What follows is a table of 15 crystals of space group C2/m that contain sulfur with their density, effective hole mass and volume per atom, each value calculated with PBE in VASP 6.6.1.

\begin{tabular}{lrrr}
\hline
crystal & density (g/cm³) & hole mass (mₑ) & volume per atom (Å³) \\
\hline
Pb12TeSeS10 & 7.45 & 0.1 & 27.99 \\
Pb6S5O & 7.74 & 0.2 & 25.37 \\
CdPb5Se2S4 & 7.33 & 0.3 & 27.09 \\
Sb4Te3S3 & 5.19 & 0.4 & 30.88 \\
Mg3Zn2Pb3S8 & 5.25 & 0.4 & 21.39 \\
LaLuTl2S4 & 6.38 & 0.4 & 27.69 \\
ScTaPb2S6 & 5.97 & 0.5 & 23.16 \\
Mg3Zn2Cd3S8 & 4.43 & 0.6 & 18.68 \\
TiZnTl2S4 & 6.05 & 0.6 & 22.31 \\
Mg4ZnS5 & 3.05 & 0.6 & 17.60 \\
ZrHfSn2S8 & 4.36 & 0.7 & 24.25 \\
Ba2YCu5S6 & 5.04 & 0.7 & 20.57 \\
ZnTl2SiS4 & 5.53 & 0.7 & 23.67 \\
Mg3Zn2Be3S8 & 2.89 & 0.8 & 17.51 \\
TiPt2SnS8 & 5.21 & 0.9 & 21.60 \\
\hline
\end{tabular}

The effective hole mass tends to move opposite to the density, in the sense that crystals whose density is higher mostly have a smaller effective hole mass. Not every pair fits, though. TiPt2SnS8 has a density of 5.21 g/cm³ and Mg4ZnS5 one of 3.05 g/cm³, so TiPt2SnS8 is the one with the higher density, and still its effective hole mass of 0.9 mₑ is larger than the 0.6 mₑ of Mg4ZnS5. With PBE, volumes usually come out slightly larger than measured, which makes the densities slightly too low.